For 10 crystals of space group I-4 that contain arsenic, the Young's modulus, Debye temperature and Poisson's ratio were calculated with PBEsol using VASP, and the results are given below.

```
crystal	Young's modulus (GPa)	elastic Debye temperature (K)	Poisson's ratio
Mg2HfSiAs4	40.38	205.0	0.3874
ZnCdSn2As4	71.43	247.4	0.2948
GaIn4As5	74.15	252.0	0.2871
Cd2SiGeAs4	79.00	274.5	0.2940
In5AsP4	80.53	281.7	0.2914
ZnAlGaSiAs4	106.55	357.8	0.2565
Al4SbAs2P	95.36	372.5	0.2725
Be2SiSnAs4	119.61	387.0	0.2296
Ga5AsP4	127.08	410.1	0.2410
Al5AsP4	113.29	492.8	0.2749
```

Crystals with a higher Young's modulus mostly have a lower Poisson's ratio. Cd2SiGeAs4 and GaIn4As5 go against this tendency. The Young's modulus of Cd2SiGeAs4 is higher (79.00 GPa against 74.15 GPa), yet its Poisson's ratio is higher: 0.2940 against 0.2871. Some of these crystals exist only on paper. Calculations like these do not show whether they can be made.